**Crystals that contain nitrogen: calculated formation energy and minimum optical phonon frequency**

Using UPET at the PET-OMAD-S level, we have calculated the formation energy and minimum optical phonon frequency of 18 crystals that contain nitrogen. The results are collected in the table below.

| crystal | structure | formation energy (eV/atom) | min. optical phonon at Γ (cm⁻¹) |
|---|---|---|---|
| TiNb4VN6 | Pmm2 | -1.30 | -153.3 |
| YSc3In2N6 | C2/m | -1.24 | 133.5 |
| AlMoN2 | R-3m | -0.90 | 255.6 |
| Al4Ga2As5N | P3m1 | -0.30 | 37.9 |
| Si3Ge3N8 | C2 | -0.66 | 176.9 |
| TaMo3N4 | C2/m | -0.76 | 117.2 |
| YSc4N5 | C2/m | -2.02 | 179.3 |
| HfTiVN3 | P-3m1 | -1.65 | 89.8 |
| YSc5N6 | P2/m | -2.03 | 163.8 |
| Sc2B3N5 | R3m | -0.88 | -203.5 |
| HfMoN | Pmn2_1 | -0.99 | 112.2 |
| CdCN2 | I-42d | 0.08 | 31.1 |
| Ta2NbCN2 | Amm2 | -0.99 | 164.1 |
| Zr3Hf3SiN7 | I4mm | -1.63 | -371.4 |
| Ga3In2N5 | R3m | -0.30 | 57.6 |
| ZrHfSi4N8 | Pm | -1.20 | 87.5 |
| ScAl2Ga4AsN8 | I-4m2 | -0.69 | 79.4 |
| TaNbRuN3 | Amm2 | -0.70 | -149.5 |

The formation energy is highest for CdCN2, at 0.08 eV/atom, and lowest for YSc5N6, at -2.03 eV/atom. Comparison of the formation energy with the minimum optical phonon frequency reveals no consistent trend across these crystals. For HfTiVN3 and Zr3Hf3SiN7, the formation energy differs only slightly (-1.65 eV/atom versus -1.63 eV/atom), while the minimum optical phonon frequency differs clearly (89.8 cm⁻¹ versus -371.4 cm⁻¹). Among the 3 crystals that contain yttrium, the mean formation energy is -1.76 eV/atom. The remaining crystals have a mean of -0.86 eV/atom. The phonon frequencies are tabulated with imaginary values shown as negative numbers. Any such value indicates instability of the structure in its present form.